## Crystals of space group C2/m: computed formation energy, volume per atom and density of states near the Fermi level

For 9 crystals of space group C2/m, the formation energy, volume per atom and density of states near the Fermi level were computed with PBEsol in the unnamed plane-wave code. The table shows them. The mean atomic mass column comes from the formula, not from the calculations.

```
crystal    formation energy (eV/atom)  mean atomic mass (u)  volume per atom (Å³)  DOS within 0.2 eV of the Fermi level (states/eV per atom)
CoAu2Rh                          0.27                 138.9                14.718                                                       1.25
Ta6Mo                           -0.06                 168.8                17.276                                                       1.09
Cr2NiS4                         -0.65                  41.6                14.479                                                       0.51
ZrMo3N4                         -0.71                  54.4                10.442                                                       0.51
ZrTi2VN4                        -1.69                  36.7                 9.786                                                       0.44
TaNbV2C4                        -0.56                  53.0                 9.898                                                       0.42
In3Ag2                           0.01                 112.0                21.071                                                       0.35
Al3Cu2                          -0.12                  41.6                13.824                                                       0.31
GaInAu2O4                       -1.09                  80.3                13.248                                                       0.14
```

Of the crystals in the table, In3Ag2 has the largest volume per atom, 21.071 Å³, and ZrTi2VN4 the smallest volume per atom, 9.786 Å³. On the whole, the formation energy is higher where the volume per atom is larger. GaInAu2O4 and TaNbV2C4 go against this. The volume per atom of GaInAu2O4 is larger (13.248 Å³ against 9.898 Å³), but its formation energy is lower (-1.09 eV/atom against -0.56 eV/atom).